The table lists the electron affinity, minimum direct gap and ionisation energy of 7 sheets that contain tellurium, calculated with r2SCAN+rVV10 in VASP. The structures had been relaxed beforehand with r2SCAN+D3(BJ).

```
crystal	form	electron affinity (eV)	minimum direct gap (eV)	ionisation energy (eV)
ThTe3	2 layers	4.9	0.93	5.8
Hf2TeSe2S	2 layers	4.9	0.44	5.2
HgPbTe2	single layer	4.7	0.73	5.4
BiSbTeSe2	2 layers	4.7	0.91	5.6
Bi2Sb2Te5Se	2 layers	4.5	0.64	5.1
ThTe2I2	3 layers	4.4	1.25	5.6
Sb4Te5Se	2 layers	4.4	0.58	4.9
```

- Looking across the table, ionisation energy and minimum direct gap mostly move together, a higher ionisation energy usually meaning a larger minimum direct gap.
- Despite an ionisation energy of 5.8 eV, higher than the 5.6 eV of ThTe2I2, ThTe3 has a minimum direct gap of 0.93 eV, which is smaller than the 1.25 eV of ThTe2I2.
- Taken as a group, the 4 crystals that contain selenium have a mean minimum direct gap of 0.64 eV, while the others have one of 0.97 eV.